Results for point defects in crystals that contain germanium: maximum atomic spin moment and maximum gap near the Fermi level

This table contains maximum atomic spin moment and maximum gap near the Fermi level of 19 point defects in crystals that contain germanium, computed at the HSE06 level with VASP. The geometries used here were obtained from an earlier relaxation with r2SCAN.

```
crystal,crystal structure,defect,max. spin moment of an atom (μB),max. gap near the Fermi level (eV)
InGeSbTe4,–,"Ni-doped, sheet, cell of 28 atoms",1.128,0.406
SiGe,wurtzite,"P-doped, cell of 36 atoms",0.075,0.425
GeSnSe3S,–,"25% Al, sheet",0.117,0.518
GeSb2Te4,–,"12.5% Pb, sheet",0.066,0.596
Ge3N4,P31c,"Ge vacancy (site 1 of 2), cell of 27 atoms",0.784,0.698
CdGeP2,I-42d,"Si-doped, cell of 32 atoms",0.196,0.856
Ca3GeS,Pnma,12.5% N,0.102,0.860
CrGeTe3,–,"Te-on-Cr antisite, sheet, cell of 30 atoms",3.388,0.909
SiGe5N8,I-4,6.25% O,0.352,1.435
Ge2SnN4,Cc,25% Fe,3.886,1.460
Mg2GeO4,spinel,"P-doped, cell of 56 atoms",0.375,1.500
Si3Ge3N8,Pm,"Ge vacancy (site 2 of 3), cell of 27 atoms",0.650,1.887
CdGeO3,R-3,25% Sb,0.152,2.402
Cu2GeO4,I4_1/amd,"S-doped, cell of 28 atoms",0.738,2.413
Ge2N2O,Cmc2_1,"In-doped, cell of 40 atoms",0.515,3.218
Sr3GeO5,P-43m,"Al-doped, cell of 36 atoms",0.203,3.788
MgGeO3,R-3,"Mn-doped, cell of 40 atoms",4.562,3.937
ZrGeO4,I4_1/a,"In-doped, cell of 24 atoms",0.226,5.080
Mg2SiGeO6,R3,"In-doped, cell of 40 atoms",0.097,5.387
```

Of the listed crystals, Mn-doped MgGeO3 has the largest maximum atomic spin moment, at 4.562 μB, and GeSb2Te4 with 12.5% Pb the smallest, at 0.066 μB. No consistent tendency links the maximum gap near the Fermi level to the maximum atomic spin moment among the listed crystals.